**Calculated volume per atom and density of crystals that contain cobalt**

I've put the volume per atom and density of 10 crystals that contain cobalt into the table below. The figures come from PET-OMat-S calculations run in UPET. The mean atomic mass isn't a calculated result, of course: it follows directly from the formula.

```
crystal            mean atomic mass (u)  volume per atom (Å³)  density (g/cm³)
CoRu7 (Im-3m)                        96                 13.95             11.4
CoCu5Pt (Cm)                         82                 12.35             11.0
CoMo (P4/mmm)                        77                 13.31              9.7
CoPdPtSi3 (P4mm)                     74                 13.21              9.3
Ba2CoWO6 (Fm-3m)                     61                 13.94              7.3
FeCo2SnC (P4/mmm)                    61                 11.28              9.0
Fe5Co (Cmmm)                         56                 11.50              8.1
Co2NiPtB4 (Pm)                       52                  8.63             10.0
NbCo4Ni3Si4 (Pm)                     51                 11.65              7.3
MgTi2CoO6 (R3)                       27                 10.56              4.3
```

Broadly, the higher the mean atomic mass, the larger the volume per atom, though the rule is not strict. The trend breaks down for CoCu5Pt and Ba2CoWO6. Although CoCu5Pt has the higher mean atomic mass of the two (82 u and 61 u), its volume per atom is smaller than that of Ba2CoWO6 (12.35 Å³ and 13.94 Å³). The mean atomic mass hardly differs between Co2NiPtB4 (52 u) and NbCo4Ni3Si4 (51 u), whereas the volume per atom does: 8.63 Å³ for Co2NiPtB4, 11.65 Å³ for NbCo4Ni3Si4.